I calculated the minimum direct gaps of 10 crystals of four elements with HSEsol. The program used was VASP. The results are collected in the table. These calculations start from structures that had already been relaxed with PBE. The calculations did not produce the mean atomic mass. It was worked out from the formula.

| crystal | structure | mean atomic mass (u) | minimum direct gap (eV) |
|---|---|---|---|
| YGaH2O4 | Pm | 28.1 | 4.85 |
| Y2ScAlO6 | P-6m2 | 34.6 | 4.77 |
| ZrSiN2O | Cc | 32.7 | 4.58 |
| ScNbPb2O6 | Amm2 | 64.8 | 3.81 |
| BaSrTi2O6 | R3m | 41.7 | 3.72 |
| Li2ScBiS4 | C2/m | 49.5 | 2.74 |
| LuScBi2O6 | P3m1 | 73.4 | 2.63 |
| Ba2HfPbO6 | P4/mmm | 75.6 | 2.62 |
| CaHfTeO2 | I4mm | 75.6 | 2.38 |
| Cd2Pb3Se2S3 | R3m | 110.1 | 1.11 |

The table spans values of the minimum direct gap from 1.11 eV to 4.85 eV. The top value is found for YGaH2O4. The bottom value is found for Cd2Pb3Se2S3. Most crystals with a larger minimum direct gap show a lower mean atomic mass. This does not have to hold for every pair. One exception can be seen when Y2ScAlO6 is compared with ZrSiN2O. Y2ScAlO6 has the larger minimum direct gap, 4.77 eV against 4.58 eV. But its mean atomic mass is higher, 34.6 u against 32.7 u.